Crystals that contain sulfur: bulk modulus, elastic constant C13 and maximum zone-centre phonon frequency without LO shift

This table covers 10 crystals that contain sulfur. Its columns give the bulk modulus, elastic constant C13 and maximum zone-centre phonon frequency without LO shift. The numbers come from PET-OMat-S calculations run in UPET 0.3.1. Keep one limit in mind. These calculations do not show whether all of these crystals can be made. Some are known only on paper.

```
crystal             bulk modulus (GPa)  C13 (GPa)  max. phonon at Γ, no LO shift (cm⁻¹)
Cd4Hg2Se3S3 (P3m1)                47.2         33                                262.03
Mn2TeS (P3m1)                     33.1         23                                279.44
MoSn3S8 (R-3m)                    32.7         16                                299.19
TlFe3S3 (P6_3/m)                  11.1         -7                                319.74
MgCd3SeS3 (R3m)                   50.7         34                                341.53
Mg2Cd3SeS4 (R3m)                  51.8         35                                351.41
Y2MgSnS6 (P-6m2)                  63.0         55                                371.33
Mg2Zn2SeS3 (P3m1)                 57.7         36                                385.02
Li2Cu2WS4 (I-42m)                 47.5         35                                470.01
MgBeCd2S4 (P3m1)                  57.4         44                                587.86
```

Which crystal has the highest bulk modulus? The answer is Y2MgSnS6, with 63.0 GPa. The lowest bulk modulus is found for TlFe3S3, with 11.1 GPa. The bulk modulus and the elastic constant C13 tend to move together. Where the bulk modulus is higher, the elastic constant C13 is usually higher too. A few crystals may not follow this.

Be careful with this trend. For MgCd3SeS3, the bulk modulus is 50.7 GPa and the elastic constant C13 is 34 GPa. For Li2Cu2WS4, the bulk modulus is 47.5 GPa and the elastic constant C13 is 35 GPa. Here the higher bulk modulus comes with an elastic constant C13 that is lower. Take the 5 crystals that contain magnesium. Their bulk modulus averages 56.1 GPa. The other crystals average 34.3 GPa.